## Calculated band gaps for crystals of three elements

The table below covers 9 crystals of three elements. The band gaps in it were calculated with HSE06, using VASP. Before these calculations, the crystal structures had already been relaxed with r2SCAN. The mean atomic mass isn't something we calculated. It follows directly from the formula.

```
crystal   structure  band gap (eV)  mean atomic mass (u)
RbMnBi       P4/nmm            1.0                116.46
GeSn3Se4     P4/mmm            0.0                 93.08
SiGeSn2       P-4m2            0.6                 84.53
TaNbS5           Pm            0.0                 62.02
GaIn3N4          Pm            1.0                 58.78
TaVO5          Cmcm            2.2                 44.56
Ca3SiS         P3m1            1.5                 36.08
Li3VO4        I-42m            5.7                 16.97
B2PN         Pmc2_1            1.9                 16.65
```

If you look at Li3VO4 and B2PN, the mean atomic mass is close, 16.97 u versus 16.65 u, but the band gap is 5.7 eV versus 1.9 eV, which is a clear difference. Now compare mean atomic mass with band gap: crystals with a higher mean atomic mass mostly have a smaller band gap. If you compare RbMnBi with TaNbS5, it goes against the trend. RbMnBi has the higher mean atomic mass (116.46 u against 62.02 u), and still its band gap (1.0 eV) is larger than that of TaNbS5 (0.0 eV).